## Band gap and electron affinity of films that contain aluminium

The table below lists the band gap and electron affinity of 14 films that contain aluminium, all calculated with PBE+D3(BJ) in GPAW 26.7.0. Structure relaxation was done separately, with PBEsol, ahead of the calculations reported here.

| crystal | crystal structure | film | band gap (eV) | electron affinity (eV) |
|---|---|---|---|---|
| Al2TeC(11-20) | R3m | 5.4 Å | 0.2 | 4.2 |
| Al2GaAs2P(11-20) | P3m1 | 5.9 Å | 0.3 | 5.0 |
| Al4AsP3(010) | Cm | 5.9 Å | 0.3 | 5.2 |
| AlGaInP3(010) | Imm2 | 5.9 Å | 0.4 | 4.9 |
| Al3Sb2As(11-20) | P3m1 | 10.6 Å | 0.6 | 4.4 |
| AlGa2P2N(11-20) | P3m1 | 5.5 Å | 0.6 | 4.7 |
| AlCuTe2(110) | I-42d | 8.5 Å | 0.9 | 4.1 |
| AlGa2BAs4(11-20) | P3m1 | 7.7 Å | 1.1 | 4.0 |
| AlP(110) | zinc blende | 17.4 Å | 1.1 | 4.6 |
| GaAlP2(11-20) | P3m1 | 5.8 Å | 1.2 | 4.5 |
| AlInP2(11-20) | R3m | 4.0 Å | 2.1 | 3.5 |
| AlGa2N3(010) | Imm2 | 18.9 Å | 2.2 | 3.6 |
| Al2PN(11-20) | R3m | 3.5 Å | 2.7 | 3.2 |
| Li3AlGa2O6(010) | C2/m | 13.0 Å | 2.8 | 2.9 |

The largest band gap in the table belongs to Li3AlGa2O6(010) (2.8 eV). The smallest band gap belongs to Al2TeC(11-20) (0.2 eV). There is a general tendency for the electron affinity to be smaller in crystals whose band gap is larger. Counterexample: AlGa2P2N(11-20), band gap 0.6 eV, electron affinity 4.7 eV, against Al2TeC(11-20), band gap 0.2 eV, electron affinity 4.2 eV. The band gap is larger for AlGa2P2N(11-20), the electron affinity larger. Likewise, the band gap of GaAlP2(11-20) (1.2 eV) is larger than that of AlCuTe2(110) (0.9 eV), yet the electron affinity of GaAlP2(11-20) is larger, at 4.5 eV against 4.1 eV. On average, the band gap is 0.6 eV for the 4 crystals that contain arsenic, and 1.4 eV for the others.